Electron affinity, ionisation energy and band gap of films that contain cadmium

In this exercise we look at 9 films that contain cadmium. For each one, the electron affinity, ionisation energy and band gap were calculated with r2SCAN, using the unnamed code. All crystal structures were first relaxed with PBEsol, and the calculations were then done on those structures.

| crystal | crystal structure | film | electron affinity (eV) | ionisation energy (eV) | band gap (eV) |
|---|---|---|---|---|---|
| Cd4As2S(11-20) | P3m1 | 11.1 Å | 4.3 | 5.089 | 0.8 |
| CdTe(10-10) | P3_121 | 9.1 Å | 4.3 | 5.246 | 1.0 |
| CdSe(10-10) | wurtzite | 11.2 Å | 4.3 | 5.928 | 1.6 |
| Zn3CdO4(11-20) | P3m1 | 6.6 Å | 4.6 | 6.113 | 1.5 |
| MgZn2CdS4(11-20) | P3m1 | 9.8 Å | 3.4 | 6.253 | 2.8 |
| Zn2CdHgS4(11-20) | P3m1 | 3.9 Å | 3.6 | 6.337 | 2.8 |
| CdTiO3(10-11) | R-3 | 13.0 Å | 3.1 | 6.433 | 3.3 |
| TiCdCu2S4(100) | I-42m | 10.9 Å | 5.6 | 6.465 | 0.9 |
| Cd2H2BrClO2(11-20) | P3m1 | 3.7 Å | 3.8 | 7.715 | 3.9 |

The band gap ranges from 0.8 eV for Cd4As2S(11-20) up to 3.9 eV for Cd2H2BrClO2(11-20). Now compare electron affinity with band gap. On the whole, the crystals with a larger electron affinity are the ones whose band gap is smaller. An exception appears with Zn3CdO4(11-20) and Cd4As2S(11-20). Although Zn3CdO4(11-20) has the larger electron affinity (4.6 eV against 4.3 eV), its band gap of 1.5 eV is larger than the 0.8 eV of Cd4As2S(11-20). The 3 crystals that contain oxygen have a mean band gap of 2.9 eV. For the others, the mean is 1.6 eV.